**A table of elastic constant C13, bulk modulus, density and elastic constant C33 for crystals of two elements**

Using UPET at the PET-MAD-S 1.6 level, the elastic constant C13, bulk modulus, density and elastic constant C33 were worked out for 16 crystals of two elements, as the table shows.

```json
[
  {"crystal": "Cs2Te (P6_3/mmc)", "C13 (GPa)": 5.0, "bulk modulus (GPa)": 15.3, "density (g/cm³)": 4.6, "C33 (GPa)": 23.63},
  {"crystal": "GeSe (R3m)", "C13 (GPa)": 24.6, "bulk modulus (GPa)": 31.1, "density (g/cm³)": 5.3, "C33 (GPa)": 25.37},
  {"crystal": "GeS2 (P3_121)", "C13 (GPa)": 14.4, "bulk modulus (GPa)": 31.5, "density (g/cm³)": 3.2, "C33 (GPa)": 103.18},
  {"crystal": "Li2Ag (P6/mmm)", "C13 (GPa)": 13.8, "bulk modulus (GPa)": 32.5, "density (g/cm³)": 4.2, "C33 (GPa)": 117.38},
  {"crystal": "SiPb3 (P3m1)", "C13 (GPa)": 27.0, "bulk modulus (GPa)": 37.8, "density (g/cm³)": 7.6, "C33 (GPa)": 60.72},
  {"crystal": "CdSe (wurtzite)", "C13 (GPa)": 34.9, "bulk modulus (GPa)": 48.4, "density (g/cm³)": 5.5, "C33 (GPa)": 75.69},
  {"crystal": "Ge3Sn (P-4m2)", "C13 (GPa)": 39.5, "bulk modulus (GPa)": 54.2, "density (g/cm³)": 5.4, "C33 (GPa)": 83.60},
  {"crystal": "MgS (wurtzite)", "C13 (GPa)": 41.3, "bulk modulus (GPa)": 57.7, "density (g/cm³)": 2.1, "C33 (GPa)": 85.01},
  {"crystal": "CdS (wurtzite)", "C13 (GPa)": 46.1, "bulk modulus (GPa)": 61.2, "density (g/cm³)": 4.7, "C33 (GPa)": 90.25},
  {"crystal": "Si9Sn (I-4m2)", "C13 (GPa)": 56.2, "bulk modulus (GPa)": 80.6, "density (g/cm³)": 2.9, "C33 (GPa)": 130.67},
  {"crystal": "NbBi (I4_1md)", "C13 (GPa)": 79.2, "bulk modulus (GPa)": 121.2, "density (g/cm³)": 10.9, "C33 (GPa)": 161.44},
  {"crystal": "ZnO (wurtzite)", "C13 (GPa)": 111.1, "bulk modulus (GPa)": 148.3, "density (g/cm³)": 5.7, "C33 (GPa)": 219.36},
  {"crystal": "Nb2Mo3 (I4/mmm)", "C13 (GPa)": 90.6, "bulk modulus (GPa)": 151.1, "density (g/cm³)": 9.5, "C33 (GPa)": 265.61},
  {"crystal": "V2C (CdI2 type)", "C13 (GPa)": 93.2, "bulk modulus (GPa)": 213.2, "density (g/cm³)": 5.9, "C33 (GPa)": 450.89},
  {"crystal": "Ga2O3 (R-3c)", "C13 (GPa)": 125.1, "bulk modulus (GPa)": 222.0, "density (g/cm³)": 6.4, "C33 (GPa)": 361.59},
  {"crystal": "Si3N4 (P31c)", "C13 (GPa)": 122.3, "bulk modulus (GPa)": 224.5, "density (g/cm³)": 3.2, "C33 (GPa)": 448.97}
]
```

Among these crystals, Ga2O3 had the highest elastic constant C13, at 125.1 GPa, and Cs2Te the lowest, at 5.0 GPa. Where the bulk modulus was higher, the elastic constant C13 was usually higher too. A counterexample came from Li2Ag and GeSe: with 32.5 GPa the bulk modulus of Li2Ag was higher than the 31.1 GPa of GeSe, but its elastic constant C13 of 13.8 GPa was lower than 24.6 GPa. For the 3 crystals that contain germanium, the average elastic constant C13 was 26.2 GPa. The remaining crystals averaged 65.1 GPa.